Properties of crystals that contain bismuth: elastic constant C44 and Young's modulus

The table below lists the elastic constant C44 and Young's modulus of 8 crystals that contain bismuth, calculated with MACE-MPA-0 in MACE.

```
crystal	structure	C44 (GPa)	Young's modulus (GPa)
RbBiTe2	P6_3/mmc	11.4	29.3
NaNdBiI	P4/mmm	10.1	42.5
LaMgBiSb	P4/nmm	24.1	65.1
Al4Bi3AsO12	R3m	20.1	97.9
FeBiSO2	P4mm	23.2	104.5
FeMoBiP	P3m1	32.9	116.1
Ba2NbBiO6	Fm-3m	28.9	118.2
TiAl2BiO6	R3	54.7	173.9
```

Values of the Young's modulus extend from 173.9 GPa in the case of TiAl2BiO6 to 29.3 GPa in the case of RbBiTe2. In most cases, a crystal with a higher Young's modulus than another also has the higher elastic constant C44 of the two.

Compared with RbBiTe2, NaNdBiI has a higher Young's modulus (42.5 GPa versus 29.3 GPa) but a lower elastic constant C44 (10.1 GPa versus 11.4 GPa), contrary to the general pattern. Separating the 4 crystals that contain oxygen from the rest gives mean Young's modulus values of 123.6 GPa and 63.2 GPa respectively.